### Band gap, electron affinity and ionisation energy for a set of films with (110) faces

All values in the table are calculated. They cover the band gap, electron affinity and ionisation energy of 9 films with (110) faces and come from HSEsol runs in VASP 6.6.1. The crystal structures had been relaxed beforehand with LDA.

```json
[
  {"crystal": "ZnSnSb2(110)", "crystal structure": "I-42d", "film": "4.4 Å", "band gap (eV)": 0.97, "electron affinity (eV)": 4.2, "ionisation energy (eV)": 5.198},
  {"crystal": "SnS2(110)", "crystal structure": "I-42d", "film": "5.7 Å", "band gap (eV)": 2.75, "electron affinity (eV)": 3.8, "ionisation energy (eV)": 6.513},
  {"crystal": "InSb(110)", "crystal structure": "zinc blende", "film": "18.2 Å", "band gap (eV)": 1.09, "electron affinity (eV)": 3.8, "ionisation energy (eV)": 4.934},
  {"crystal": "RbKCl2(110)", "crystal structure": "P4/mmm", "film": "6.3 Å", "band gap (eV)": 6.03, "electron affinity (eV)": 1.0, "ionisation energy (eV)": 7.012},
  {"crystal": "YScAl2N4(110)", "crystal structure": "–", "film": "8 Å, Y at the surface", "band gap (eV)": 0.93, "electron affinity (eV)": 1.5, "ionisation energy (eV)": 2.403},
  {"crystal": "ScAl2GaN4(110)", "crystal structure": "–", "film": "8 Å, Ga at the surface", "band gap (eV)": 2.29, "electron affinity (eV)": 3.2, "ionisation energy (eV)": 5.522},
  {"crystal": "LuScAl2N4(110)", "crystal structure": "–", "film": "8 Å, Lu at the surface", "band gap (eV)": 1.58, "electron affinity (eV)": 1.5, "ionisation energy (eV)": 3.087},
  {"crystal": "ScAlN2(110)", "crystal structure": "–", "film": "8 Å, Sc at the surface", "band gap (eV)": 2.51, "electron affinity (eV)": 1.7, "ionisation energy (eV)": 4.220},
  {"crystal": "SiO2(110)", "crystal structure": "C222_1", "film": "4.3 Å", "band gap (eV)": 7.45, "electron affinity (eV)": 2.3, "ionisation energy (eV)": 9.771}
]
```

The values give no clear sign that band gap and electron affinity are connected in this set. The electron affinity ranges from 1.0 eV for RbKCl2(110) to 4.2 eV for ZnSnSb2(110). Of the crystals listed, 4 contain scandium. Their mean electron affinity is 2.0 eV, compared with 3.0 eV for the rest.